**Volume per atom and formation energy of crystals that contain zirconium, calculated values**

Using VASP 6.6.1 at the r2SCAN level, I obtained the volume per atom and formation energy of 7 crystals that contain zirconium, as listed below. The column of mean atomic mass needs no calculation, since the formula determines it.

```
crystal,structure,mean atomic mass (u),volume per atom (Å³),formation energy (eV/atom)
ZrNb7N8,Cmmm,53.35,10.904,-1.2616
ZrMo3N4,P-6m2,54.39,10.551,-0.7226
ZrHfV4,F-43m,78.91,16.282,0.0666
ZrHf3C4,Pmmm,84.34,12.597,-1.1500
ZrTa5CN5,P3m1,89.83,10.947,-1.2225
Zr2Pd,I4/mmm,96.29,20.024,-0.5074
ZrCd3,Cu3Au type,107.11,21.135,-0.1333
```

In most cases, the crystal with the larger volume per atom also has the higher mean atomic mass. The tendency does not hold for ZrHfV4 and ZrTa5CN5: although the volume per atom of ZrHfV4 (16.282 Å³) is larger than that of ZrTa5CN5 (10.947 Å³), the mean atomic mass of ZrHfV4 (78.91 u) is lower than that of ZrTa5CN5 (89.83 u). For ZrNb7N8 the volume per atom is 10.904 Å³, for ZrTa5CN5 it is 10.947 Å³, nearly the same value. The mean atomic mass, in contrast, is 53.35 u for ZrNb7N8 and 89.83 u for ZrTa5CN5.